**Table of crystals of space group P2 that contain silicon with formation energy and band gap**

Here are 11 crystals of space group P2 that contain silicon with their formation energy and band gap. These values come from PBE calculations run in Quantum ESPRESSO. The mean atomic mass is listed for reference. It is fixed by the composition, not computed.

| crystal | mean atomic mass (u) | formation energy (eV/atom) | band gap (eV) |
|---|---|---|---|
| ZrHfTiMoSi8 | 53.18 | -0.50 | 0.0 |
| SiGe2Sn3O12 | 40.08 | -1.62 | 2.3 |
| HfSi3O8 | 32.56 | -2.68 | 4.8 |
| HfTiSi2Ge2 | 71.30 | -0.45 | 0.0 |
| SnSiO4 | 35.13 | -2.03 | 2.7 |
| SiGeCO6 | 23.19 | -1.65 | 4.2 |
| ZrMoSi4 | 49.92 | -0.48 | 0.0 |
| TaSi2Ge2PbC2 | 76.70 | 0.49 | 0.0 |
| ZrSiGeO6 | 31.99 | -2.52 | 4.4 |
| ZrHfSi2O8 | 37.82 | -2.87 | 3.7 |
| Zr2TiMoSi8 | 45.91 | -0.51 | 0.0 |

The mean band gap is 3.7 eV for the 6 crystals that contain oxygen and 0.0 eV for all the others. There is a general tendency for the band gap to be smaller when the mean atomic mass is higher, but it is a tendency, not a strict rule. Compare HfSi3O8 with SiGeCO6. Although HfSi3O8 has the higher mean atomic mass, 32.56 u against 23.19 u, its band gap of 4.8 eV is larger than that of SiGeCO6, 4.2 eV. With PBE, calculated band gaps are usually smaller than the measured values.